**Band gap, volume per atom and effective electron mass of crystals of space group P2_1/c**

For each of 6 crystals of space group P2_1/c, band gap, volume per atom and effective electron mass are given. These were obtained with r2SCAN+D3(BJ)-ATM, run in the unnamed plane-wave code.

\begin{tabular}{lrrr}
\hline
crystal & band gap (eV) & volume per atom (Å³) & electron mass (mₑ) \\
\hline
ZnH10C10N2Cl4 & 2.46 & 12.3 & 4.40 \\
SnH20Se2C8Cl4 & 3.06 & 11.8 & 1.73 \\
ZnH10C10N2F4 & 2.92 & 9.5 & 2.62 \\
TaIrO4 & 0.58 & 10.2 & 0.84 \\
C5Br4 & 2.09 & 21.6 & 1.66 \\
SrSnS2 & 1.55 & 26.1 & 0.38 \\
\hline
\end{tabular}

At 3.06 eV, the band gap of SnH20Se2C8Cl4 is the largest in the table. The smallest is that of TaIrO4, at 0.58 eV. A larger effective electron mass mostly goes with a larger band gap here. Compare ZnH10C10N2Cl4 (effective electron mass 4.40 mₑ, band gap 2.46 eV) with SnH20Se2C8Cl4 (effective electron mass 1.73 mₑ, band gap 3.06 eV). ZnH10C10N2Cl4 has the larger effective electron mass, yet the smaller band gap. The 3 crystals that contain hydrogen have a mean band gap of 2.81 eV, the others a mean of 1.41 eV.